Computed formation energy and maximum zone-centre phonon frequency without LO shift for crystals of space group I4mm

For 11 crystals of space group I4mm, the table gives the formation energy and maximum zone-centre phonon frequency without LO shift as obtained from PET-OMat-S calculations carried out with UPET.

\begin{tabular}{lrr}
\hline
crystal & formation energy (eV/atom) & max. phonon at Γ, no LO shift (cm⁻¹) \\
\hline
Hf2Ti2MoN5 & -1.47 & 612.21 \\
Ti2VW2N5 & -0.90 & 677.72 \\
Sc2AlIn2N5 & -0.83 & 739.64 \\
Hf4Mo3C3N4 & -0.81 & 619.73 \\
Nb3MoCN2 & -0.64 & 645.89 \\
LaNi2SiPb & -0.47 & 337.68 \\
HfMoS5 & -0.45 & 490.05 \\
Al3IrW & -0.33 & 374.44 \\
HgPb2Te2Se & -0.29 & 116.86 \\
TaSbSe5 & 0.02 & 278.45 \\
RuMoS5 & 0.13 & 523.22 \\
\hline
\end{tabular}

Of the crystals listed, Sc2AlIn2N5 has the highest maximum zone-centre phonon frequency without LO shift, 739.64 cm⁻¹, and HgPb2Te2Se the lowest, 116.86 cm⁻¹. If the crystals are compared in pairs, the one with the higher maximum zone-centre phonon frequency without LO shift mostly has the lower formation energy.

RuMoS5 and LaNi2SiPb show that the rule can fail. The maximum zone-centre phonon frequency without LO shift is higher for RuMoS5 (523.22 cm⁻¹) than for LaNi2SiPb (337.68 cm⁻¹), whereas the formation energy is higher for RuMoS5 (0.13 eV/atom) than for LaNi2SiPb (-0.47 eV/atom). In maximum zone-centre phonon frequency without LO shift, Hf2Ti2MoN5 and Hf4Mo3C3N4 hardly differ (612.21 cm⁻¹ against 619.73 cm⁻¹). In formation energy, however, they are well apart, at -1.47 eV/atom and -0.81 eV/atom. Averaged over the 5 crystals that contain nitrogen, the maximum zone-centre phonon frequency without LO shift is 659.04 cm⁻¹. For the remaining crystals the mean is 353.45 cm⁻¹.